# Crystals of space group P4/mmm: calculated mean nearest-neighbour distance and maximum zone-centre phonon frequency without LO shift

Calculations with MEAM in LAMMPS yielded the mean nearest-neighbour distance and maximum zone-centre phonon frequency without LO shift of 9 crystals of space group P4/mmm, which are listed below. The mean atomic mass was obtained from the formula and not from the calculations.

```json
[
  {"crystal": "TiAl", "mean nearest-neighbour distance (Å)": 2.84, "mean atomic mass (u)": 37, "max. phonon at Γ, no LO shift (cm⁻¹)": 387.23},
  {"crystal": "TiNi", "mean nearest-neighbour distance (Å)": 2.60, "mean atomic mass (u)": 53, "max. phonon at Γ, no LO shift (cm⁻¹)": 234.43},
  {"crystal": "MnFe6Co", "mean nearest-neighbour distance (Å)": 2.48, "mean atomic mass (u)": 56, "max. phonon at Γ, no LO shift (cm⁻¹)": 285.31},
  {"crystal": "MnFe2Ni3", "mean nearest-neighbour distance (Å)": 2.50, "mean atomic mass (u)": 57, "max. phonon at Γ, no LO shift (cm⁻¹)": 266.60},
  {"crystal": "MnFeNi6", "mean nearest-neighbour distance (Å)": 2.51, "mean atomic mass (u)": 58, "max. phonon at Γ, no LO shift (cm⁻¹)": 308.71},
  {"crystal": "MnFe3Ni12", "mean nearest-neighbour distance (Å)": 2.51, "mean atomic mass (u)": 58, "max. phonon at Γ, no LO shift (cm⁻¹)": 307.46},
  {"crystal": "Fe2Co3Ni5", "mean nearest-neighbour distance (Å)": 2.45, "mean atomic mass (u)": 58, "max. phonon at Γ, no LO shift (cm⁻¹)": 297.32},
  {"crystal": "FeCoNi6", "mean nearest-neighbour distance (Å)": 2.49, "mean atomic mass (u)": 58, "max. phonon at Γ, no LO shift (cm⁻¹)": 308.66},
  {"crystal": "FePd", "mean nearest-neighbour distance (Å)": 2.66, "mean atomic mass (u)": 81, "max. phonon at Γ, no LO shift (cm⁻¹)": 163.43}
]
```

Among the crystals considered, TiAl has the highest maximum zone-centre phonon frequency without LO shift (387.23 cm⁻¹) and FePd the lowest (163.43 cm⁻¹). A comparison of the mean atomic mass with the maximum zone-centre phonon frequency without LO shift reveals no clear trend for the crystals listed.